We calculated the band gap, mean nearest-neighbour distance, formation energy and density of states near the Fermi level of 9 crystals that contain aluminium with r2SCAN, using VASP. The table collects the results.

<table>
<tr><th>crystal</th><th>band gap (eV)</th><th>mean nearest-neighbour distance (Å)</th><th>formation energy (eV/atom)</th><th>DOS within 0.2 eV of the Fermi level (states/eV per atom)</th></tr>
<tr><td>Ti2AlN (P6_3/mmc)</td><td>0.00</td><td>2.2656</td><td>-1.3093</td><td>0.445</td></tr>
<tr><td>AlBiAsP (R3m)</td><td>0.00</td><td>2.5438</td><td>-0.1497</td><td>0.259</td></tr>
<tr><td>AlNiCu2 (Heusler)</td><td>0.00</td><td>2.4772</td><td>-0.2240</td><td>0.391</td></tr>
<tr><td>AlIn3Sb3P (P3m1)</td><td>0.00</td><td>2.6777</td><td>-0.2289</td><td>0.033</td></tr>
<tr><td>Al5CuIr (Cm)</td><td>0.00</td><td>2.5735</td><td>-0.3599</td><td>0.289</td></tr>
<tr><td>AlIn2Sb3 (P-3m1)</td><td>0.00</td><td>2.9463</td><td>-0.0180</td><td>0.559</td></tr>
<tr><td>Sc2TiAlO6 (P4/mmm)</td><td>0.00</td><td>1.9927</td><td>-3.0823</td><td>0.447</td></tr>
<tr><td>Nb2AlC (P6_3/mmc)</td><td>0.00</td><td>2.3541</td><td>-0.6335</td><td>0.375</td></tr>
<tr><td>Al2Ni2Cu3Ag3 (Pm)</td><td>0.00</td><td>2.5521</td><td>0.1009</td><td>0.484</td></tr>
</table>

Crystals with a higher formation energy mostly have a larger mean nearest-neighbour distance too. Compare AlBiAsP and AlIn3Sb3P. The formation energy of AlBiAsP is higher, -0.1497 eV/atom against -0.2289 eV/atom, but its mean nearest-neighbour distance is smaller: 2.5438 Å against 2.6777 Å.